Ionisation energy and electron affinity of single layers that contain selenium

We calculated the ionisation energy and electron affinity of 13 single layers that contain selenium with PBE, using VASP. The results are collected in the table. We did not relax the structures again. They had been relaxed earlier with LDA.

| crystal | ionisation energy (eV) | electron affinity (eV) |
|---|---|---|
| SnSeS | 6.1 | 5.17 |
| Sn2Se3S | 6.0 | 5.21 |
| SnSe2 | 5.9 | 5.09 |
| Mo2SeS3 | 5.7 | 3.88 |
| ZrSeS | 5.7 | 5.15 |
| WMo3Se2S6 | 5.6 | 3.83 |
| WMoSeS3 | 5.6 | 3.79 |
| W3MoSe2S6 | 5.5 | 3.70 |
| W2SeS3 | 5.5 | 3.52 |
| Hf3Se5S | 5.4 | 4.95 |
| WMoSe3S | 5.3 | 3.60 |
| WMoSe4 | 5.2 | 3.60 |
| GeSe | 4.8 | 4.19 |

At the top of the range for ionisation energy was SnSeS with 6.1 eV. At the bottom was GeSe with 4.8 eV. In most cases, the crystals with the higher ionisation energy also showed the larger electron affinity.

An exception to this was found in W2SeS3 compared with GeSe: 5.5 eV against 4.8 eV for the ionisation energy, which is higher for W2SeS3, but 3.52 eV against 4.19 eV for the electron affinity, which is smaller for W2SeS3. Likewise, WMoSeS3 had a higher ionisation energy than Hf3Se5S, 5.6 eV as opposed to 5.4 eV, while the electron affinity of WMoSeS3 was smaller than that of Hf3Se5S, 3.79 eV as opposed to 4.95 eV. The mean ionisation energy was 6.0 eV among the 3 crystals that contain tin and 5.4 eV among the rest.